### Boron-doped crystals that contain tin: substitution energy and distance to the site's neighbours

This section looks at 9 boron-doped crystals that contain tin. For each of them, the substitution energy and distance to the site's neighbours were calculated with SevenNet-l3i5, using SevenNet 0.13.0.

| crystal | crystal structure | defect | substitution energy (eV) | mean distance to neighbours (Å) |
|---|---|---|---|---|
| GeSn2C | Cm | B-doped, cell of 36 atoms | −0.2 | 1.58 |
| Si2GeSnC2 | P3m1 | B-doped, cell of 36 atoms | 0.3 | 1.98 |
| Mg2GeSnO6 | R3 | B-doped, cell of 40 atoms | 1.7 | 2.01 |
| Si5SnC6 | P3m1 | B-doped, cell of 36 atoms | 1.4 | 2.03 |
| GeSn | zinc blende | B-doped, cell of 32 atoms | 0.8 | 2.09 |
| Si3SnC4 | P3m1 | B-doped, cell of 32 atoms | 0.6 | 2.09 |
| Si4Ge3Sn | P3m1 | B-doped, cell of 32 atoms | 0.9 | 2.10 |
| Ge2SnC3 | Cc | B-doped, cell of 36 atoms | 0.1 | 2.16 |
| Zr2SnC | P6_3/mmc | B-doped, cell of 32 atoms | 0.8 | 2.38 |

In this table, there is no clear relation between the distance to the site's neighbours and the substitution energy. Looking at the substitution energy, the two ends of the range are B-doped Mg2GeSnO6 with 1.7 eV and B-doped GeSn2C with −0.2 eV. B-doped Si2GeSnC2 and B-doped Mg2GeSnO6 are almost equal in distance to the site's neighbours, at 1.98 Å and 2.01 Å, yet they differ clearly in substitution energy, which is 0.3 eV for B-doped Si2GeSnC2 and 1.7 eV for B-doped Mg2GeSnO6. For the crystals that contain carbon, 6 in total, the mean substitution energy is 0.5 eV. For the rest it is 1.1 eV. All defects considered here are neutral. Their energies refer to atoms exchanged with the pure elements.